Using CP2K 2026.2 with PBE, the minimum direct gaps were calculated for 19 crystals that contain nitrogen, and the table below presents them side by side. While the other values are calculated, the mean atomic mass simply follows from the chemical formula of each crystal.

| crystal | minimum direct gap (eV) | mean atomic mass (u) |
|---|---|---|
| KNO3 (R3m) | 2.918 | 20.2 |
| ScAlIn2N4 (Cm) | 1.157 | 44.7 |
| Sc5In2N7 (I4/mmm) | 0.266 | 39.5 |
| B7As2P3N2 (Imm2) | 0.267 | 24.7 |
| LuIn2N3 (Immm) | 0.461 | 74.4 |
| TaN (I4_1md) | 0.915 | 97.5 |
| Sc2InN3 (I4/mmm) | 0.566 | 41.1 |
| ScAl2InN4 (Pmm2) | 1.207 | 33.7 |
| Hf3Si3N8 (R-3m) | 1.890 | 52.3 |
| LaTiNO2 (I2_12_12_1) | 1.334 | 46.6 |
| Zr3Ge3N8 (Imm2) | 1.064 | 43.1 |
| ZrSi2Ge2SnN8 (Pm) | 1.944 | 37.4 |
| Si2GePbN4O2 (P1) | 1.665 | 42.4 |
| Mg4Si2GeSnN8 (P1) | 2.887 | 28.5 |
| Al2InBN4 (P3m1) | 1.070 | 29.5 |
| V3In3N8 (Pm) | 1.340 | 43.5 |
| AlIn2N3 (R3) | 0.542 | 49.8 |
| Sc2AlIn2N5 (I4mm) | 0.542 | 41.7 |
| GaIn2BN4 (Cm) | 0.388 | 45.8 |

In this table, the minimum direct gap and the mean atomic mass show no clear relation to each other. The two ends of the table in minimum direct gap are KNO3, with 2.918 eV, and Sc5In2N7, with 0.266 eV, the former having the largest minimum direct gap and the latter the smallest minimum direct gap. Grouping the table in two, the 4 crystals that contain silicon reach a mean minimum direct gap of 2.096 eV, and the other crystals one of 0.936 eV.